## Minimum direct gap and lattice parameter b for crystals of space group P2/m

This table holds calculated minimum direct gap and lattice parameter b for 11 crystals of space group P2/m. The calculations used PBE+D3(BJ) as implemented in Quantum ESPRESSO.

```
crystal	minimum direct gap (eV)	b (Å)
SnPbI4	1.9	4.5093
LiInI2Br2	1.6	4.0863
CaZnCl4	3.8	3.8125
MgCdCl4	3.8	3.7339
InCuCl4	0.5	3.7173
ZnCdCl4	3.7	3.7007
GeSn3S8	1.0	3.6068
GeSnS4	1.0	3.5412
NaGaH4O4	3.1	3.2184
MgZnH4O4	3.3	3.1825
LiGaH4O4	3.4	3.1379
```

The mean minimum direct gap is 1.3 eV among the 3 crystals that contain tin and 2.9 eV among the others. Across these crystals, the lattice parameter b does not follow the minimum direct gap in any clear way.